Films that contain zinc and their electron affinity and surface energy

Below, 9 films that contain zinc are listed together with their electron affinity and surface energy. All values were obtained from calculations with PBE in VASP 6.6.1.

```
crystal             crystal structure    film  electron affinity (eV)  surface energy (J/m²)
Zn2Cd2Te3Se(11-20)                R3m   4.4 Å                     3.5                  0.171
MgZnSe2(11-20)                    R3m  12.4 Å                     3.9                  0.360
TiZnO3(010)                    Pna2_1   7.6 Å                     4.2                  0.930
Zn4CdSe4S(100)                   Imm2   8.2 Å                     4.0                  0.307
ZnSiN2(11-20)                    P3m1   6.1 Å                     4.1                  0.955
ZnBeSe2(110)                    I-42d   5.8 Å                     3.8                  0.407
ZnSiO3(100)                      C2/m  10.0 Å                     5.0                  1.407
ZnCdTe2(11-20)                   P3m1   4.5 Å                     3.2                  0.138
Zn2Cd2HgS5(11-20)                 R3m   6.1 Å                     4.3                  0.308
```

- As a rule, crystals whose electron affinity is larger also have a higher surface energy.
- The tendency is not followed by Zn4CdSe4S(100) and ZnBeSe2(110). Although the electron affinity of Zn4CdSe4S(100) is larger (4.0 eV against 3.8 eV), its surface energy is lower than that of ZnBeSe2(110) (0.307 J/m² against 0.407 J/m²).
- Zn2Cd2HgS5(11-20) and ZnSiN2(11-20) constitute a further case that runs counter to the tendency. The electron affinity is larger for Zn2Cd2HgS5(11-20), at 4.3 eV versus 4.1 eV, whereas the surface energy is lower for Zn2Cd2HgS5(11-20) (0.308 J/m²) than for ZnSiN2(11-20) (0.955 J/m²).
- A mean electron affinity of 3.8 eV is found for the 4 crystals that contain cadmium. The others average 4.2 eV.